# Minimum direct gap, ionisation energy and electron affinity of films that contain mercury from calculation

For 13 films that contain mercury, the minimum direct gap, ionisation energy and electron affinity given below were calculated with HSEsol using VASP 6.6.1. A relaxation with PBEsol preceded these calculations and fixed the structures.

| crystal | crystal structure | film | minimum direct gap (eV) | ionisation energy (eV) | electron affinity (eV) |
|---|---|---|---|---|---|
| Cd2HgTe2Se(11-20) | P3m1 | 6.7 Å | 1.9 | 5.771 | 3.83 |
| Hg2SeS(11-20) | P3m1 | 8.5 Å | 1.6 | 6.163 | 4.57 |
| Zn2Hg2TeS3(11-20) | – | 8 Å, Te at the surface | 2.3 | 6.016 | 3.70 |
| ZnHgSe2(100) | – | 11 Å, Se at the surface | 1.7 | 6.072 | 4.41 |
| Zn3Hg3Te2Se4(100) | – | 11 Å, Te at the surface | 1.2 | 5.337 | 4.17 |
| CdHgSeS(11-20) | R3m | 6.4 Å | 2.0 | 6.178 | 4.22 |
| MgHgTeSe(11-20) | P3m1 | 6.7 Å | 2.3 | 6.257 | 3.95 |
| Zn2Hg2SeS3(11-20) | – | 8 Å, Se at the surface | 2.3 | 6.355 | 4.06 |
| ZnHg2Te2Se(100) | Imm2 | 6.6 Å | 1.5 | 5.549 | 4.08 |
| CdHgTeSe(11-20) | R3m | 4.5 Å | 2.3 | 5.856 | 3.51 |
| ZnCdHgTe3(11-20) | P3m1 | 4.5 Å | 2.5 | 5.755 | 3.22 |
| HgCdTe2(100) | Pmn2_1 | 6.9 Å | 2.1 | 5.815 | 3.70 |
| ZnHgS2(11-20) | – | 8 Å, S at the surface | 2.3 | 6.503 | 4.16 |

A larger electron affinity tends to go with a smaller minimum direct gap in this table. ZnHgS2(11-20) and Cd2HgTe2Se(11-20) go against this tendency: ZnHgS2(11-20) has the larger electron affinity (4.16 eV against 3.83 eV), yet its minimum direct gap, 2.3 eV, is larger than that of Cd2HgTe2Se(11-20), 1.9 eV. CdHgSeS(11-20) and ZnHg2Te2Se(100) form a further exception: CdHgSeS(11-20) has the larger electron affinity (4.22 eV against 4.08 eV), yet its minimum direct gap of 2.0 eV is larger than the 1.5 eV of ZnHg2Te2Se(100).